### Tellurium-doped crystals: computed change in volume per atom and gap between filled and empty levels

Collected here are the change in volume per atom and gap between filled and empty levels of 15 tellurium-doped crystals, as obtained from rVV10 calculations in the unnamed code.

```
crystal    crystal structure                      defect  change in volume (%)  gap between filled and empty levels (eV)
BiI                     C2/m  Te-doped, cell of 24 atoms                 −1.28                                     0.000
CuSiO3                  Pmma  Te-doped, cell of 40 atoms                  5.82                                     0.000
TlI                     Cmcm  Te-doped, cell of 24 atoms                 −1.04                                     0.000
WS2                 P6_3/mmc  Te-doped, cell of 24 atoms                  3.87                                     0.022
Pb3I5Br                 P3m1  Te-doped, cell of 36 atoms                 −0.81                                     0.049
HfSnSe2S2               P3m1  Te-doped, cell of 24 atoms                  1.94                                     0.217
GeSe                    Pnma  Te-doped, cell of 32 atoms                  2.02                                     0.344
Ga8Se5S3                P3m1  Te-doped, cell of 48 atoms                  1.76                                     0.442
HfSe2              CdI2 type  Te-doped, cell of 27 atoms                  1.43                                     0.604
InSbS                   C2/m  Te-doped, cell of 36 atoms                  1.73                                     0.680
SnS2                  P6_3mc  Te-doped, cell of 54 atoms                  0.45                                     0.774
Bi2S2O                  Cmme  Te-doped, cell of 30 atoms                  3.12                                     0.779
HfS3                  P2_1/m  Te-doped, cell of 32 atoms                  2.51                                     0.922
GaS                 P6_3/mmc  Te-doped, cell of 32 atoms                  3.12                                     0.975
HfS2               CdI2 type  Te-doped, cell of 27 atoms                  1.08                                     1.155
```

Taken on their own, the 3 crystals that contain iodine give a mean gap between filled and empty levels of 0.016 eV, against 0.576 eV for the rest. Judging from these values, change in volume per atom and gap between filled and empty levels are not related in any evident manner.